Notes on volume per atom, formation energy and Poisson's ratio of crystals that contain oxygen

For 15 crystals that contain oxygen I calculated the volume per atom, formation energy and Poisson's ratio with SevenNet-l3i5, using SevenNet. The results are in the table.

\begin{tabular}{lrrr}
\hline
crystal & volume per atom (Å³) & formation energy (eV/atom) & Poisson's ratio \\
\hline
Ga2O3 (R-3c) & 10.066 & -1.819 & 0.32 \\
ZrHfGe2O8 (I-4) & 10.707 & -2.547 & 0.33 \\
Mg2HfGeO6 (R3) & 10.859 & -2.621 & 0.28 \\
B3AsO6 (C2) & 11.341 & -2.092 & 0.25 \\
AlInCu3O6 (R3m) & 11.699 & -1.229 & 0.44 \\
LuAlGa2O6 (Cm) & 11.785 & -2.557 & 0.30 \\
Lu3GaO6 (R-3) & 12.917 & -3.226 & 0.32 \\
LuYO3 (P3m1) & 13.330 & -3.544 & 0.39 \\
TaPbNO2 (P4/mmm) & 13.585 & -1.552 & 0.28 \\
ZrHfTiNbO8 (P2) & 13.638 & -3.057 & 0.41 \\
CdSbO3 (R3) & 14.136 & -1.210 & 0.37 \\
PbSbAsO6 (P-31c) & 14.260 & -1.343 & 0.30 \\
Ba3Zr2HfO9 (Cmmm) & 15.224 & -3.282 & 0.25 \\
LaLuSO2 (P3m1) & 21.555 & -2.785 & 0.31 \\
Ca4Zr4S11O (P1) & 21.837 & -1.828 & 0.29 \\
\hline
\end{tabular}

I see no clear relation between volume per atom and Poisson's ratio in this table.